Each row of the table belongs to one of 9 crystals that contain rubidium and shows its bulk modulus, Debye temperature, shear modulus and Poisson's ratio, as MACE calculates them with MACE-MPA-0.

\begin{tabular}{lrrrr}
\hline
crystal & bulk modulus (GPa) & elastic Debye temperature (K) & shear modulus (GPa) & Poisson's ratio \\
\hline
Rb2SnBr6 (Fm-3m) & 8.91 & 113.88 & 5 & 0.2628 \\
Rb4VS4 (P-43m) & 8.95 & 126.40 & 4 & 0.2903 \\
RbCuAgBr4 (P4/nmm) & 16.61 & 159.08 & 10 & 0.2582 \\
RbNiP3O9 (R3) & 37.94 & 420.11 & 30 & 0.1906 \\
RbLaAu4O8 (I-4) & 88.32 & 260.44 & 33 & 0.3327 \\
Rb2KTa3O9 (P3m1) & 102.94 & 334.34 & 42 & 0.3208 \\
RbLiTa2O6 (Pmm2) & 124.39 & 462.43 & 76 & 0.2473 \\
RbNbO3 (cubic perovskite) & 161.47 & 607.36 & 106 & 0.2300 \\
RbLaRu2O6 (P4/mmm) & 172.46 & 416.57 & 57 & 0.3504 \\
\hline
\end{tabular}

The lowest shear modulus belongs to Rb4VS4 (4 GPa), the highest shear modulus to RbNbO3 (106 GPa). As a rule, the bulk modulus is higher where the shear modulus is higher. The tendency does not hold for Rb2SnBr6 and Rb4VS4. Although Rb2SnBr6 has a higher shear modulus (5 GPa against 4 GPa), its bulk modulus is lower than that of Rb4VS4 (8.91 GPa against 8.95 GPa). The mean shear modulus is 57 GPa among the 6 crystals that contain oxygen, compared with 6 GPa among the others.